## Longitudinal speed of sound, elastic constant C11 and minimum optical phonon frequency computed for crystals of space group P-6m2

9 crystals of space group P-6m2 were calculated with LDA in VASP. The table gives their longitudinal speed of sound, elastic constant C11 and minimum optical phonon frequency.

\begin{tabular}{lrrr}
\hline
crystal & longitudinal speed of sound (km/s) & C11 (GPa) & min. optical phonon at Γ (cm⁻¹) \\
\hline
TaNbN2 & 7.647 & 657 & 187 \\
HfNbN2 & 7.037 & 591 & 149 \\
Sc2AlGaO6 & 8.790 & 338 & 128 \\
Cr3Ge2 & 6.318 & 314 & 107 \\
Al6NiRu & 6.568 & 208 & 99 \\
NaTaSeS & 4.620 & 175 & 39 \\
LaScO3 & 6.429 & 164 & 122 \\
NaVSeS & 5.686 & 161 & 53 \\
CsBa2PBr2 & 3.165 & 42 & 39 \\
\hline
\end{tabular}

The longitudinal speed of sound is highest for Sc2AlGaO6 at 8.790 km/s and lowest for CsBa2PBr2 at 3.165 km/s. Crystals with a higher minimum optical phonon frequency mostly have a higher longitudinal speed of sound as well. Compare TaNbN2 with Sc2AlGaO6: minimum optical phonon frequency 187 cm⁻¹ and 128 cm⁻¹, longitudinal speed of sound 7.647 km/s and 8.790 km/s. Here the higher minimum optical phonon frequency comes with the lower longitudinal speed of sound.